## Crystals that contain magnesium: band gaps

Calculations with LDA in GPAW provide the band gaps of the 13 crystals that contain magnesium gathered in the table below. All structures had first been relaxed with PBEsol, and the present calculations were carried out on these relaxed structures. The mean atomic mass is listed alongside the calculated values, although it follows simply from the composition given by the formula.

```
crystal,structure,mean atomic mass (u),band gap (eV)
Mg2HgTe2Se,P3m1,97.2,0.3
MgTe2,Pa-3,93.2,0.9
MgNi2Te3,P6_322,87.4,0.0
Mg4CdTe5,R3m,84.8,1.5
Mg3ZnTe4,Cm,81.1,1.5
MgPd,P4/mmm,65.4,0.0
MgZn2SeS2,Imm2,49.7,1.9
Mg2Nb,Fddd,47.2,0.0
MgRh2O4,spinel,42.0,1.0
Mg3ZnS4,Pm-3m,33.3,0.0
MgVO3,Cmcm,24.6,0.5
Mg4VN4,P-43m,22.7,0.0
MgBe2H6,C222,5.4,4.7
```

If one sets the band gap against the mean atomic mass, no consistent pattern emerges for these crystals.